For 7 films that contain oxygen, the electron affinity, ionisation energy and minimum direct gap were calculated with PBEsol+D3 in GPAW and collected in the table below. Before these calculations, all structures had been relaxed using r2SCAN.

```
crystal	crystal structure	film	electron affinity (eV)	ionisation energy (eV)	minimum direct gap (eV)
GaAgO2(11-20)	R-3m	9.0 Å	4.569	5.3	0.7
SnO2(0001)	P3_221	10.4 Å	5.548	7.3	1.8
SiO2(001)	rutile	6.7 Å	4.404	6.7	2.3
SiGeO4(100)	Cmmm	15.2 Å	5.116	8.0	2.9
Ga2O3(0001)	R-3c	6.7 Å	3.902	7.0	3.2
Li2SiO3(110)	Cmc2_1	4.7 Å	1.635	5.6	3.9
MgSiO3(0001)	R-3	13.7 Å	0.777	4.9	4.3
```

SiGeO4(100) showed the highest ionisation energy in the table (8.0 eV), while the lowest ionisation energy, 4.9 eV, was found for MgSiO3(0001). A higher ionisation energy mostly went together with a larger electron affinity. The tendency did not hold for Ga2O3(0001) and GaAgO2(11-20). With a higher ionisation energy (7.0 eV against 5.3 eV), Ga2O3(0001) nevertheless had the smaller electron affinity of the two (3.902 eV against 4.569 eV).